Films with (001) faces: calculated minimum direct gap, electron affinity and surface energy

Calculations were carried out with Quantum ESPRESSO 7.5 at the PBEsol level for 13 films with (001) faces. The minimum direct gap, electron affinity and surface energy obtained are listed below.

```
crystal       crystal structure    film  minimum direct gap (eV)  electron affinity (eV)  surface energy (J/m²)
NaBH4(001)             P4_2/nmc  11.6 Å                      5.8                     1.0                   0.16
CsCl(001)             rock salt  10.3 Å                      4.8                     1.1                   0.10
RbCl(001)             rock salt   6.5 Å                      4.8                     1.2                   0.11
LiCl(001)             rock salt   5.1 Å                      6.0                     1.3                   0.16
NaMgF3(001)                Pnma   8.0 Å                      5.8                     2.2                   0.67
Al2SiO5(001)               Cmcm   9.1 Å                      5.3                     2.8                   1.31
HfGeO4(001)                P2/c   4.9 Å                      2.6                     3.1                   1.22
Sc2GaN3(001)             I4/mmm  19.7 Å                      0.2                     3.3                   1.08
ScTaO4(001)                P2/c   5.1 Å                      3.0                     3.9                   1.31
AgCl(001)             rock salt  13.6 Å                      2.3                     4.5                   0.20
TaAgS3(001)                Pnma  18.4 Å                      0.4                     5.3                   0.18
Ge2SnO6(001)               C2/c  10.6 Å                      1.2                     6.0                   1.39
GeSnO4(001)             P-42_1m   6.1 Å                      1.4                     6.5                   1.18
```

- Crystals with a higher surface energy tend to have a larger electron affinity as well.
- A departure from this tendency is seen for Al2SiO5(001) and TaAgS3(001). Although the surface energy of Al2SiO5(001) (1.31 J/m²) is higher than that of TaAgS3(001) (0.18 J/m²), its electron affinity is smaller, at 2.8 eV against 5.3 eV.
- For HfGeO4(001) relative to AgCl(001), too, the tendency is not observed. With 1.22 J/m² against 0.20 J/m², the surface energy of HfGeO4(001) is higher, whereas its electron affinity of 3.1 eV is smaller than the value of 4.5 eV found for AgCl(001).
- The extremes of the surface energy are given by Ge2SnO6(001) with 1.39 J/m² at the upper end and by CsCl(001) with 0.10 J/m² at the lower end.
- Averaged over the 5 crystals that contain oxygen, the surface energy is 1.28 J/m². For the remaining crystals, the average is 0.33 J/m².